Computed minimum direct gaps for selected crystals that contain zirconium

The values in the table were not taken from experiment but calculated with WC in GPAW 26.7.0: they gave the minimum direct gaps of 11 crystals that contain zirconium. The mean atomic mass in the table was not a result of the calculations but followed directly from the formula.

| crystal | minimum direct gap (eV) | mean atomic mass (u) |
|---|---|---|
| ZrSiO4 (F-43m) | 5.1 | 31 |
| Ba2ZrPbO6 (Fm-3m) | 2.4 | 67 |
| ZrO2 (P4_2/mnm) | 3.6 | 41 |
| Ba2ZrSnO6 (P4/mmm) | 3.6 | 58 |
| ZrO2 (fluorite) | 3.8 | 41 |
| ZrNiSn (half-Heusler) | 0.9 | 90 |
| Sr2ZrTiO6 (I4/m) | 2.7 | 41 |
| Zr3HfO8 (P-4m2) | 4.1 | 48 |
| SrZrO3 (cubic perovskite) | 3.6 | 45 |
| ZrO2 (P4_2/nmc) | 4.2 | 41 |
| ZrInAu (half-Heusler) | 0.5 | 134 |

At one end of the range stood ZrSiO4, with a minimum direct gap of 5.1 eV, the largest minimum direct gap in the table. At the other end stood ZrInAu, with 0.5 eV. As a rule, though not without exceptions, the crystals with the higher mean atomic mass were those with the smaller minimum direct gap. This did not hold for Zr3HfO8 and Sr2ZrTiO6. Although the mean atomic mass was higher for Zr3HfO8 (48 u) than for Sr2ZrTiO6 (41 u), the minimum direct gap of Zr3HfO8 (4.1 eV) was larger than that of Sr2ZrTiO6 (2.7 eV).